We begin with a table of 7 sheets that contain bromine. It shows the band gap and net spin moment per atom of each crystal, calculated in SIESTA 5.4.2 with LDA. Before these calculations were made, the structures were relaxed with rev-vdW-DF2.

```
crystal            form  band gap (eV)  net moment per atom (μB)
Fe2PBr         4 layers           0.00                       1.1
CdNi2Br6   single layer           0.67                       0.4
CrCoS2Br2      2 layers           0.00                       0.5
Cr2Br3Cl3  single layer           1.38                       0.8
CrSBr      single layer           0.24                       1.0
CrBr3          2 layers           1.22                       0.8
CrAsBr         4 layers           0.00                       0.7
```

The net spin moment per atom ranges from 0.4 μB for CdNi2Br6 to 1.1 μB for Fe2PBr. In this table, net spin moment per atom and band gap show no clear relation to each other.